# Formation energy and density of states near the Fermi level in crystals that contain lutetium

The table lists formation energy and density of states near the Fermi level for 11 crystals that contain lutetium. All values were calculated with PBEsol in VASP 6.6.1.

```
crystal            formation energy (eV/atom)  DOS within 0.2 eV of the Fermi level (states/eV per atom)
LuVMo2 (P2/m)                            0.27                                                       0.99
LuZrHf2 (P-6m2)                          0.03                                                       0.87
LiLuCu2 (Heusler)                       −0.06                                                       0.67
DyLuFe4 (F-43m)                         −0.12                                                       2.02
LuYCu6 (R-3m)                           −0.15                                                       0.53
LuCu5 (P6/mmm)                          −0.17                                                       0.51
Rb3Lu2P3 (R-3m)                         −0.41                                                       0.44
LuGaIn2 (P4/mmm)                        −0.41                                                       0.40
LuMn2Si2 (I4/mmm)                       −0.66                                                       0.51
Lu2Pd2Pb (P4/mbm)                       −0.81                                                       0.54
LaLuBiSb (R3m)                          −1.02                                                       0.17
```

LuVMo2 has the highest formation energy in the table, 0.27 eV/atom. LaLuBiSb has the lowest, −1.02 eV/atom. The table shows a tendency: a higher formation energy goes mostly with a higher density of states near the Fermi level. The tendency does not always hold. For LuCu5, the formation energy is higher than for Lu2Pd2Pb (−0.17 eV/atom against −0.81 eV/atom), and still its density of states near the Fermi level is lower (0.51 states/eV per atom against 0.54 states/eV per atom).